**Maximum shift of a host atom and defect formation energy for a set of point defects in crystals that contain zinc**

Using VASP with LDA, the maximum shift of a host atom and defect formation energy were calculated for 20 point defects in crystals that contain zinc, and the table below gives the values.

| crystal | crystal structure | defect | max. shift of a host atom (Å) | defect formation energy (eV) |
|---|---|---|---|---|
| Mg3ZnO4 | R-3m | Mg vacancy (site 1 of 2), cell of 31 atoms | 0.11 | 8.8 |
| MgZn3O4 | P3m1 | Mg vacancy, cell of 31 atoms | 0.21 | 8.7 |
| Mg7ZnO8 | Cmmm | Mg vacancy (site 1 of 3), cell of 31 atoms | 0.13 | 8.5 |
| Mg2ZnO3 | P-3m1 | Mg vacancy (site 1 of 2), cell of 47 atoms | 0.17 | 8.0 |
| Mg3Zn2O5 | C2/m | Mg vacancy (site 2 of 2), cell of 29 atoms | 0.19 | 7.8 |
| MgZn4CdO6 | R3 | Zn vacancy (site 1 of 2), cell of 23 atoms | 0.42 | 5.9 |
| MgZnO2 | P-4m2 | O vacancy, cell of 31 atoms | 0.25 | 5.4 |
| Mg3Zn2CdO6 | P3m1 | O vacancy (next to 1 Mg and 3 Zn), cell of 35 atoms | 0.16 | 5.1 |
| ScZnInO4 | R3m | O vacancy (next to 3 In and 1 Zn), cell of 27 atoms | 0.31 | 4.7 |
| ZnIn2S4 | – | Zn vacancy, sheet, cell of 27 atoms | 0.10 | 4.2 |
| Zn2Al3GaO8 | Cm | O vacancy (site 4 of 8), cell of 27 atoms | 0.35 | 4.1 |
| ZnCd5O6 | P-3m1 | O vacancy (site 3 of 3), cell of 35 atoms | 0.13 | 3.6 |
| LiZnSb | P6_3mc | Sb vacancy, cell of 23 atoms | 0.53 | 2.6 |
| ZnCd3S4 | P3m1 | Zn interstitial, −2.4% biaxial strain in the (0001) plane, cell of 33 atoms | 0.23 | 2.3 |
| ZnCuO2 | P3m1 | Cu-on-Zn antisite, cell of 36 atoms | 0.06 | 2.1 |
| MgZnCdHgTe4 | I-4 | Cd-on-Mg antisite, cell of 32 atoms | 0.02 | 0.9 |
| Ti4ZnSnN2 | P-6m2 | Ti interstitial, cell of 33 atoms | 1.03 | 0.8 |
| ZnCdSeS | P3m1 | Se-on-S antisite, −1.5% biaxial strain in the (0001) plane, cell of 36 atoms | 0.09 | 0.3 |
| Zn3CdHg2Te6 | P3m1 | Cd-on-Hg antisite (site 2 of 2), cell of 36 atoms | 0.02 | -0.4 |
| Zn3CdO4 | P3m1 | Zn-on-Cd antisite, cell of 32 atoms | 0.24 | -1.2 |

Within this set, the maximum shift of a host atom and the defect formation energy do not follow each other in any clear way. Energies of the defects are given for atoms exchanged with the pure elements, and the defects themselves are neutral.